The values of electron affinity, ionisation energy and minimum direct gap shown here for 12 films with (11-20) faces that contain sulfur come from HSE06 calculations carried out in VASP 6.6.1. Before these calculations, all structures had been relaxed using r2SCAN.

| crystal | crystal structure | film | electron affinity (eV) | ionisation energy (eV) | minimum direct gap (eV) |
|---|---|---|---|---|---|
| Pb2TeS(11-20) | R-3m | 10.9 Å | 4.1 | 4.75 | 0.78 |
| Sn3TeSeS(11-20) | P3m1 | 8.5 Å | 3.5 | 4.81 | 1.53 |
| KBiS2(11-20) | R-3m | 10.4 Å | 3.0 | 4.76 | 1.80 |
| InCdSbS(11-20) | R3m | 6.6 Å | 3.7 | 5.49 | 1.81 |
| MgHg2Te2S(11-20) | P3m1 | 6.7 Å | 4.0 | 5.85 | 1.84 |
| ZnHgSeS(11-20) | R3m | 8.1 Å | 4.1 | 6.22 | 2.09 |
| MgS2(11-20) | R-3m | 21.9 Å | 3.6 | 5.77 | 2.26 |
| ScTlS2(11-20) | P6_3/mmc | 9.3 Å | 2.6 | 4.71 | 2.26 |
| CdS(11-20) | wurtzite | 10.3 Å | 3.9 | 6.69 | 2.76 |
| Cd2TeS(11-20) | R3m | 4.4 Å | 3.3 | 6.22 | 2.93 |
| NaYbS2(11-20) | R-3m | 7.7 Å | 2.2 | 5.74 | 3.59 |
| Mg2SeS(11-20) | – | 8 Å, S at the surface | 2.9 | 6.98 | 4.07 |

In this set, Pb2TeS(11-20) has the smallest minimum direct gap, at 0.78 eV, and Mg2SeS(11-20) the largest minimum direct gap, at 4.07 eV. Crystals with a higher ionisation energy mostly show a larger minimum direct gap as well, with some exceptions. One exception is InCdSbS(11-20) against ScTlS2(11-20): InCdSbS(11-20) has the higher ionisation energy (5.49 eV against 4.71 eV), yet its minimum direct gap is smaller, at 1.81 eV compared with 2.26 eV. MgS2(11-20) and NaYbS2(11-20) have almost the same ionisation energy (5.77 eV and 5.74 eV), but their minimum direct gap differs clearly: 2.26 eV against 3.59 eV.